VASP 6.6.1 calculations with PBE supplied the volume per atom and formation energy of the 13 crystals of space group Pmmn that contain nitrogen tabulated below.

```
crystal    volume per atom (Å³)  formation energy (eV/atom)
InBN2                    12.021                       0.037
ZrSiN2                   10.086                      −0.767
ScGaN2                   10.688                      −0.923
TaNbN2                   10.804                      −0.949
Y4AlInN6                 13.563                      −1.163
ZrHfNbCN2                11.794                      −1.309
HfVN2                    10.173                      −1.323
Sc4AlInN6                11.353                      −1.331
HfTaN2                   11.175                      −1.389
Hf2CN                    12.126                      −1.452
ScAlN2                   10.064                      −1.480
Zr2HfN3                  11.982                      −1.762
ScTiN2                   10.457                      −1.824
```

Across these crystals, formation energies and volumes per atom vary without evident connection. The formation energy ranges from −1.824 eV/atom for ScTiN2 to 0.037 eV/atom for InBN2. Split by whether they contain indium, the crystals give mean formation energies of −0.819 eV/atom for the 3 that do and −1.318 eV/atom for the others. Calculations of this kind do not show whether all of these crystals can be made, and some exist only on paper.